Crystals of space group R3m: effective electron mass and Young's modulus

Listed below are 18 crystals of space group R3m together with their effective electron mass and Young's modulus, as calculated in Quantum ESPRESSO at the PBE level.

| crystal | electron mass (mₑ) | Young's modulus (GPa) |
|---|---|---|
| B2PN | 0.41 | 425.9 |
| Y2ScAlN4 | 0.26 | 256.7 |
| ZnSiN2 | 0.21 | 229.2 |
| AlInO3 | 0.26 | 224.2 |
| Al2AsP | 0.33 | 109.0 |
| AlInCdO4 | 0.21 | 108.8 |
| Al5As3P2 | 0.33 | 107.1 |
| Al4SbAsP2 | 0.34 | 98.3 |
| BaTiO3 | 1.46 | 97.3 |
| Li7AgAuN3 | 0.21 | 94.3 |
| Al2SbAs | 0.08 | 83.4 |
| KNbO3 | 0.91 | 83.4 |
| ZnAlInS4 | 0.16 | 73.2 |
| VCu3SeS3 | 1.74 | 61.1 |
| VCu3Se3S | 1.61 | 55.2 |
| Ca2ClF3 | 0.56 | 55.2 |
| KScPBr | 1.42 | 45.7 |
| CuAgCl2 | 0.20 | 16.0 |

Across the table, the effective electron mass does not follow the Young's modulus in any clear way. The Young's modulus hardly separates Al4SbAsP2 (98.3 GPa) from BaTiO3 (97.3 GPa). The effective electron mass, by contrast, does: 0.34 mₑ against 1.46 mₑ.